Calculated effective hole mass and formation energy of crystals that contain oxygen

For 13 crystals that contain oxygen, the table gives effective hole mass and formation energy as calculated with r2SCAN+rVV10 in the unnamed plane-wave code.

| crystal | hole mass (mₑ) | formation energy (eV/atom) |
|---|---|---|
| CoMoTeO6 (P2_12_12) | 5.90 | -1.6022 |
| W4S3O5 (Cm) | 0.62 | -1.6235 |
| NbSn2BiO6 (Amm2) | 0.76 | -1.7929 |
| MgSnO2 (P4mm) | 1.61 | -1.9331 |
| MgHfGe2O5 (P3m1) | 4.29 | -2.0823 |
| SiGeSn2O8 (Cmmm) | 1.38 | -2.0982 |
| SrSnO2 (P4mm) | 0.71 | -2.1582 |
| Mg4Zn3O7 (C2/m) | 1.42 | -2.4122 |
| SrMgMoPbO6 (I-4) | 1.29 | -2.5022 |
| TiTa2SnO8 (I-42m) | 3.89 | -2.6835 |
| Zr2TiPb3O9 (Amm2) | 0.56 | -2.7041 |
| LaLuGa2O6 (I-42m) | 0.96 | -2.9629 |
| CaHf2PbO6 (Imm2) | 1.72 | -3.2408 |

The formation energy is highest for CoMoTeO6 (-1.6022 eV/atom) and lowest for CaHf2PbO6 (-3.2408 eV/atom). The formation energy does not follow the effective hole mass in any clear way across these crystals.